**Calculated densities of states near the Fermi level for crystals that contain vanadium**

The values of densities of states near the Fermi level shown here for 12 crystals that contain vanadium come from PBE calculations carried out in CP2K 2026.2. The crystal structures were relaxed beforehand with PBEsol. No calculation is needed for the mean atomic mass, which is fixed by the chemical formula.

| crystal | DOS within 0.2 eV of the Fermi level (states/eV per atom) | mean atomic mass (u) |
|---|---|---|
| TaVRu2 (P4/mmm) | 0.965 | 109 |
| TaV2 (cubic Laves) | 1.269 | 94 |
| V6FePt (Pm-3) | 0.711 | 70 |
| NbV2WSi4 (Pmm2) | 0.563 | 61 |
| HfTiV2Si4 (Pmmm) | 0.574 | 55 |
| V3Al (Pm-3n) | 1.929 | 45 |
| NbVCN (R3m) | 0.416 | 42 |
| VCr3Si4 (R3) | 0.918 | 40 |
| V6CN2 (P312) | 0.506 | 38 |
| SrVO3 (cubic perovskite) | 0.313 | 37 |
| NbVO4 (I-4m2) | 0.494 | 35 |
| VSi4C5 (Imm2) | 0.290 | 22 |

- The density of states near the Fermi level ranges from 0.290 states/eV per atom for VSi4C5 up to 1.929 states/eV per atom for V3Al.
- On the whole, crystals with a higher mean atomic mass also have a higher density of states near the Fermi level, though the trend is not strict.
- Comparing V6FePt and V3Al shows an exception. The mean atomic mass is higher for V6FePt (70 u) than for V3Al (45 u). The density of states near the Fermi level, however, is lower for V6FePt (0.711 states/eV per atom) than for V3Al (1.929 states/eV per atom).
- The mean density of states near the Fermi level is 0.404 states/eV per atom for the 3 crystals that contain carbon and 0.860 states/eV per atom for all the others.

These results say nothing about whether every crystal here can actually be made. Some are known only from calculations.